What follows is a table of 16 crystals that contain niobium with their density, formation energy, density of states near the Fermi level and Fermi velocity. None of the values is measured. All were calculated at the AM05 level using SIESTA.

```
crystal	density (g/cm³)	formation energy (eV/atom)	DOS within 0.2 eV of the Fermi level (states/eV per atom)	mean Fermi velocity (×10⁵ m/s)
NbWCN (P3m1)	11.889	-0.5719	0.25	3.9
NbP (WC type)	6.604	-1.1012	0.26	3.2
NbN (wurtzite)	6.882	-0.9942	0.29	3.3
NbMoCN (P3m1)	8.478	-0.6118	0.29	3.4
NbN (NiAs type)	8.335	-1.3138	0.30	4.3
TaNbC2 (P4/mmm)	11.295	-0.6725	0.32	8.7
NbC (rock salt)	7.913	-0.6522	0.36	8.2
TaNbN (P3m1)	11.992	-1.0436	0.39	6.4
TiNbCN (P3m1)	6.495	-0.9629	0.45	3.3
NbMo3 (P2/m)	9.991	-0.0748	0.49	7.1
NbAlCo2 (P4/mmm)	7.916	-0.3842	0.74	3.8
NbAlNiRu (P4mm)	8.444	-0.3968	0.87	3.3
NbMo2 (CdI2 type)	9.584	0.3187	0.89	5.8
NbNiSi (half-Heusler)	6.749	-0.4136	0.93	3.2
NbAl2 (fluorite)	4.122	0.5620	1.08	3.8
TaNb (Cmme)	12.884	0.0008	1.38	4.6
```

There is a tendency here: where the density of states near the Fermi level is higher, the formation energy is mostly higher as well. TaNbN does not fit this tendency: its density of states near the Fermi level is higher than that of NbWCN (0.39 states/eV per atom against 0.25 states/eV per atom), yet its formation energy is lower (-1.0436 eV/atom against -0.5719 eV/atom). A second exception concerns TiNbCN and NbMoCN. TiNbCN has the higher density of states near the Fermi level, 0.45 states/eV per atom against 0.29 states/eV per atom, yet its formation energy is lower than that of NbMoCN, -0.9629 eV/atom against -0.6118 eV/atom. The highest density of states near the Fermi level in the table belongs to TaNb, at 1.38 states/eV per atom, and the lowest to NbWCN, at 0.25 states/eV per atom. If we separate out the 6 crystals that contain nitrogen, their mean density of states near the Fermi level is 0.33 states/eV per atom, against 0.73 states/eV per atom for the rest.

It should be said that such calculations cannot tell us whether each of these crystals can actually be made. Some are known only on paper.